We calculate the Fermi velocity and density of states near the Fermi level of 11 crystals that contain indium with optB86b-vdW, using VASP, and collect the results below.

```
crystal   structure  mean Fermi velocity (×10⁵ m/s)  DOS within 0.2 eV of the Fermi level (states/eV per atom)
InCoAgPd       P3m1                            2.95                                                      0.864
InSb           R-3m                            9.78                                                      0.649
InSe      rock salt                            8.40                                                      0.502
InS       rock salt                            7.61                                                      0.500
InS        P6_3/mmc                            5.67                                                      0.490
AlIn           Cmmm                           14.25                                                      0.470
AlIn3        P4/mmm                           10.73                                                      0.449
InS       NiAs type                            7.10                                                      0.344
InCuAgPd       P3m1                            8.47                                                      0.334
Li2InIr       F-43m                            7.77                                                      0.318
LiIn          Fd-3m                            6.02                                                      0.235
```

We see no clear trend linking the density of states near the Fermi level to the Fermi velocity in these data. The density of states near the Fermi level ranges from 0.235 states/eV per atom for LiIn up to 0.864 states/eV per atom for InCoAgPd.